The table below lists the density of states near the Fermi level, work function and net spin moment per atom of 11 films that contain nickel, all calculated with PBE in VASP 6.6.1. The crystal structures had been relaxed with PBEsol before these calculations.

```
crystal	crystal structure	film	DOS within 0.2 eV of the Fermi level (states/eV per atom)	work function (eV)	net moment per atom (μB)
Y4CrNi3(001)	–	11 Å, Cr at the surface	0.923	3.2	0.5
NiPd(11-20)	R-3m	5.3 Å	1.685	4.7	0.6
Co2Ni2Cu(001)	–	12 Å, Co at the surface	1.126	4.5	0.9
CoNiPd(11-20)	P3m1	7.8 Å	1.195	4.5	1.0
Fe3NiB2(110)	Fmm2	7.2 Å	0.665	4.4	1.1
MnNi2Sn(110)	Heusler	8.4 Å	0.637	4.4	1.1
MnGaNi2(100)	I4/mmm	3.7 Å	0.581	4.3	1.1
FeNi3(111)	Cu3Au type	8.1 Å	0.826	5.0	1.2
MnNi3(111)	Cu3Au type	6.1 Å	1.310	4.8	1.3
Fe2Co3NiPt(100)	–	10 Å, Pt at the surface	0.995	5.1	1.6
FeNi(101)	–	10 Å, Fe at the surface	0.869	4.9	1.6
```

There is a rough trend that the work function is larger where the net spin moment per atom is larger. The trend breaks for MnGaNi2(100) and NiPd(11-20). MnGaNi2(100) has a net spin moment per atom of 1.1 μB and NiPd(11-20) one of 0.6 μB, yet the work function is 4.3 eV for MnGaNi2(100) and 4.7 eV for NiPd(11-20), so smaller for MnGaNi2(100). If we split the table, the 4 crystals that contain iron average 1.4 μB in net spin moment per atom, and the remaining ones 0.9 μB.